**Debye temperature, elastic constant C44, lattice parameter c and density of states near the Fermi level in crystals of space group P-62m**

The table lists Debye temperature, elastic constant C44, lattice parameter c and density of states near the Fermi level for 6 crystals of space group P-62m. All values were calculated with PBEsol in Quantum ESPRESSO.

| crystal | elastic Debye temperature (K) | C44 (GPa) | c (Å) | DOS within 0.2 eV of the Fermi level (states/eV per atom) |
|---|---|---|---|---|
| Al2Ir | 398.40 | 68 | 2.9669 | 0.242 |
| Sc3Al3Ga2Ir | 458.26 | 95 | 4.0871 | 0.368 |
| Sc3Al3Ga2Pt | 467.80 | 98 | 4.0790 | 0.263 |
| Sc3Al3Ga2Ni | 535.61 | 103 | 3.9960 | 0.304 |
| TiPdSi | 485.10 | 113 | 3.6966 | 0.558 |
| TiNiSi | 602.45 | 138 | 3.6443 | 0.643 |

At the top of the range is TiNiSi, with the highest Debye temperature: 602.45 K. At the bottom is Al2Ir, with 398.40 K. Crystals with a higher elastic constant C44 mostly have a higher Debye temperature as well. The trend is not strict. One exception is TiPdSi compared with Sc3Al3Ga2Ni. The elastic constant C44 of TiPdSi is higher (113 GPa against 103 GPa). Its Debye temperature, 485.10 K, is still lower than the 535.61 K of Sc3Al3Ga2Ni.